**The mean nearest-neighbour distance and formation energy of crystals of space group Pmmm, calculated**

Calculated values of mean nearest-neighbour distance and formation energy follow for 13 crystals of space group Pmmm. Method: optB88-vdW. Program: CP2K 2026.2. Mean atomic mass is not a calculated result. It follows from the formula.

| crystal | mean atomic mass (u) | mean nearest-neighbour distance (Å) | formation energy (eV/atom) |
|---|---|---|---|
| YSc2AlN4 | 32.73 | 2.19 | −1.89 |
| YSc2InN4 | 43.71 | 2.32 | −1.53 |
| TiTa3C4 | 79.85 | 2.20 | −0.87 |
| ZrTa3C4 | 85.26 | 2.24 | −0.85 |
| Zr5Nb | 91.50 | 3.00 | 0.10 |
| HfTa3C4 | 96.17 | 2.24 | −0.89 |
| AlCuAgPt | 98.37 | 2.67 | −0.34 |
| NbWMo6 | 106.56 | 2.75 | −0.05 |
| CsGeI2Br | 107.85 | 3.15 | −1.27 |
| CsSnI2Br | 117.06 | 3.30 | −1.37 |
| CsPbI2Br | 134.76 | 3.34 | −1.45 |
| Ba3SrBiSb | 138.39 | 3.59 | −0.90 |
| Ta5Nb | 166.28 | 2.76 | 0.17 |

Of the crystals listed, Ba3SrBiSb has the largest mean nearest-neighbour distance (3.59 Å). The smallest belongs to YSc2AlN4 (2.19 Å). The tendency is for the mean atomic mass to be higher in crystals whose mean nearest-neighbour distance is larger. CsSnI2Br goes against this. Its mean nearest-neighbour distance is larger than that of Ta5Nb (3.30 Å against 2.76 Å), yet its mean atomic mass is lower (117.06 u against 166.28 u).